For this table I ran VASP with PBEsol on 9 crystals that contain sodium and took their shear modulus and transverse speed of sound from the output. The mean atomic mass I list is simply worked out from the formula of each crystal.

```
crystal      structure  mean atomic mass (u)  shear modulus (GPa)  transverse speed of sound (km/s)
Na2CdSnSe3S         Cm                 68.26                 4.75                              1.11
CsNaCl2           Cmcm                 56.70                 9.79                              1.76
NaLaS2            R-3m                 56.51                24.76                              2.56
NaTaO3          P4/mbm                 50.39               115.21                              4.05
NaTiSnBiO6          R3                 49.45                68.14                              3.19
BaNaNbSnO6       F-43m                 46.79                96.37                              4.04
Na2SnAs2S6         P-3                 46.08                17.25                              2.24
Na4Mg3ZnAs4      I-42m                 44.16                22.04                              2.57
Na2TaNbO6        Fm-3m                 41.58               111.93                              4.46
```

As far as I can see, shear modulus and transverse speed of sound tend to rise together here. I'd point out NaLaS2 and Na4Mg3ZnAs4 as a counterexample. NaLaS2 has a shear modulus of 24.76 GPa and Na4Mg3ZnAs4 one of 22.04 GPa, while their transverse speeds of sound are 2.56 km/s and 2.57 km/s, so the transverse speed of sound of NaLaS2 is lower. For the 4 crystals that contain oxygen I get a mean shear modulus of 97.91 GPa, against 15.72 GPa for all the others.